Results for crystals of space group R-3m: volume per atom and bulk modulus

For 13 crystals of space group R-3m, the table gives the volume per atom and bulk modulus, all calculated in MACE 0.3.16 at the MACE-MPA-0 level.

```
crystal,volume per atom (Å³),bulk modulus (GPa)
La4Hf3TiO14,14.013,177.06
MgPtO2,11.849,114.72
ScIn3Fe2S8,21.492,75.49
TiCo4W,12.283,197.15
Sc3In2N5,12.049,174.68
CoNiSi2Ge2,14.321,148.15
Co4Ag3Pd,14.304,144.92
TiNbO4,10.193,235.26
Co2Ni2Cu,11.104,198.78
ZnNiSe2,17.567,84.52
Li,19.968,14.44
TiTaSi2,16.317,124.90
ZrMoN2,11.308,224.84
```

Among these, ScIn3Fe2S8 has the largest volume per atom (21.492 Å³) and TiNbO4 has the smallest volume per atom (10.193 Å³). The volume per atom and the bulk modulus mostly move in opposite directions, so a larger volume per atom usually means a lower bulk modulus. La4Hf3TiO14 and MgPtO2 go against the trend. With 14.013 Å³ against 11.849 Å³, La4Hf3TiO14 has the larger volume per atom, yet its bulk modulus of 177.06 GPa is higher than the 114.72 GPa of MgPtO2.